Below are 7 point defects in crystals that contain oxygen with their defect formation energy, maximum shift of a host atom and outward shift of the neighbours, all computed at the SevenNet-0 level using SevenNet.

| crystal | crystal structure | defect | defect formation energy (eV) | max. shift of a host atom (Å) | mean outward shift of neighbours (Å) |
|---|---|---|---|---|---|
| MgZnO2 | P3m1 | O vacancy (site 5 of 6), cell of 35 atoms | 6.1 | 0.276 | -0.10 |
| TaAsO5 | Pnma | As-on-Ta antisite, cell of 28 atoms | 8.2 | 0.289 | -0.09 |
| Al2O3 | C2/m | O vacancy (site 2 of 3), cell of 59 atoms | 6.9 | 0.165 | -0.05 |
| AlInCu2O4 | R-3m | Cu vacancy, cell of 31 atoms | 0.8 | 0.172 | 0.06 |
| AlIn2Cu3O6 | C2/m | Cu vacancy (4-fold site), cell of 35 atoms | 0.9 | 0.094 | 0.08 |
| Zr2HfTiO8 | Cm | O vacancy (site 7 of 8), cell of 35 atoms | 5.4 | 0.171 | 0.09 |
| HfZn2GeO6 | R3 | Hf vacancy, cell of 39 atoms | 14.5 | 0.480 | 0.14 |

Of all entries, the Hf vacancy in HfZn2GeO6 has the largest outward shift of the neighbours, at 0.14 Å, and the O vacancy in MgZnO2 the smallest, at -0.10 Å. In this table, outward shift of the neighbours and maximum shift of a host atom show no clear relation.